This table covers 14 crystals of space group P-3m1. Its columns hold the degree of spin polarisation near the Fermi level, net spin moment per atom and density of states near the Fermi level, which we obtain from PBE calculations in VASP. PBEsol supplies the relaxed structures on which these calculations rest.

| crystal | degree of spin polarisation (%) | net moment per atom (μB) | DOS within 0.2 eV of the Fermi level (states/eV per atom) |
|---|---|---|---|
| Co2N3 | 22.74 | 0.15 | 0.824 |
| Cs2HfTiBr6 | 19.55 | 0.20 | 0.274 |
| CoIr2Ru3 | 7.87 | 0.21 | 1.062 |
| Ba2VCrS6 | 51.01 | 0.25 | 0.359 |
| Cr4Sn2CN | 15.97 | 0.44 | 0.812 |
| Ni2Pd | 76.47 | 0.54 | 1.621 |
| CrNiSe2 | 52.84 | 0.56 | 0.590 |
| CoIr | 11.61 | 0.81 | 1.037 |
| Mn4Sn2CN | 58.12 | 0.84 | 0.771 |
| Fe2N3 | 37.95 | 0.86 | 0.406 |
| MnZnTe2 | 0.33 | 1.14 | 0.553 |
| Zn2Fe3Au | 45.51 | 1.20 | 0.643 |
| Mn2NiO3 | 31.87 | 1.58 | 1.089 |
| Zn2Cr3Au | 27.94 | 1.74 | 0.826 |

Of all entries, Zn2Cr3Au shows the largest net spin moment per atom (1.74 μB), while Co2N3 shows the smallest net spin moment per atom (0.15 μB). Across the table, the density of states near the Fermi level and the net spin moment per atom vary without a clear pattern between them. The density of states near the Fermi level hardly separates Cr4Sn2CN (0.812 states/eV per atom) from Zn2Cr3Au (0.826 states/eV per atom), but the net spin moment per atom does, with 0.44 μB against 1.74 μB.